# Fermi velocity and density of states near the Fermi level for a set of crystals of space group C2/m

Below you will find 13 crystals of space group C2/m, together with their Fermi velocity and density of states near the Fermi level. These numbers were calculated using VASP and LAK. The crystal structures used here had already been relaxed with PBEsol, which is a different method. The mean atomic mass is fixed by the formula alone, so it does not depend on the calculations.

| crystal | mean atomic mass (u) | mean Fermi velocity (×10⁵ m/s) | DOS within 0.2 eV of the Fermi level (states/eV per atom) |
|---|---|---|---|
| FeNi3 | 58.0 | 3.443 | 0.82 |
| CoCu | 61.2 | 4.147 | 0.56 |
| GaIn | 92.3 | 14.540 | 0.37 |
| FePd3 | 93.8 | 4.175 | 0.69 |
| NiCu2Pt | 95.2 | 5.185 | 0.53 |
| In2Cu | 97.7 | 11.252 | 0.31 |
| WN | 98.9 | 6.211 | 0.18 |
| Fe2PdPt | 103.3 | 4.162 | 0.70 |
| TaAl | 104.0 | 4.641 | 0.46 |
| Cu2AgPt | 107.5 | 7.912 | 0.33 |
| In2Ag | 112.5 | 11.244 | 0.28 |
| NiPtRu2 | 114.0 | 3.311 | 1.32 |
| Bi | 209.0 | 12.221 | 0.51 |

Broadly speaking, where the Fermi velocity is higher, the density of states near the Fermi level is lower. Not every pair follows this. The density of states near the Fermi level of GaIn (0.37 states/eV per atom) is higher than that of WN (0.18 states/eV per atom), even though GaIn has a higher Fermi velocity, 14.540 ×10⁵ m/s against 6.211 ×10⁵ m/s. We see this again for Bi and Cu2AgPt. Here Bi has the higher Fermi velocity, 12.221 ×10⁵ m/s compared with 7.912 ×10⁵ m/s for Cu2AgPt. Even so, its density of states near the Fermi level is higher, at 0.51 states/eV per atom as opposed to 0.33 states/eV per atom.